Formation energy, density of states near the Fermi level and mean nearest-neighbour distance across crystals that contain tantalum, computed values

This report covers 7 crystals that contain tantalum. Their formation energy, density of states near the Fermi level and mean nearest-neighbour distance were obtained from PBEsol calculations carried out with GPAW 26.7.0.

| crystal | structure | formation energy (eV/atom) | DOS within 0.2 eV of the Fermi level (states/eV per atom) | mean nearest-neighbour distance (Å) |
|---|---|---|---|---|
| TaNi3 | Fm-3m | -0.1930 | 1.1 | 2.51 |
| Ta3Si5 | P4/mmm | 0.0043 | 0.8 | 2.72 |
| TaAl | C2/m | -0.1114 | 0.6 | 2.79 |
| TiTaAl4 | Amm2 | -0.3388 | 0.4 | 2.71 |
| Ta3SiGe5 | C2 | -0.3614 | 0.4 | 2.63 |
| HfTa2W2C5 | C2/m | -0.4336 | 0.3 | 2.18 |
| Hf2TaC2N | P-3m1 | -1.2451 | 0.3 | 2.25 |

TaAl has the largest mean nearest-neighbour distance in the table, at 2.79 Å, and HfTa2W2C5 has the smallest mean nearest-neighbour distance, at 2.18 Å. A higher formation energy is usually found in the crystals with a larger mean nearest-neighbour distance, although not in every case. An example that breaks the trend is TaAl, which has a larger mean nearest-neighbour distance than Ta3Si5 (2.79 Å and 2.72 Å) but a formation energy that is lower (-0.1114 eV/atom and 0.0043 eV/atom).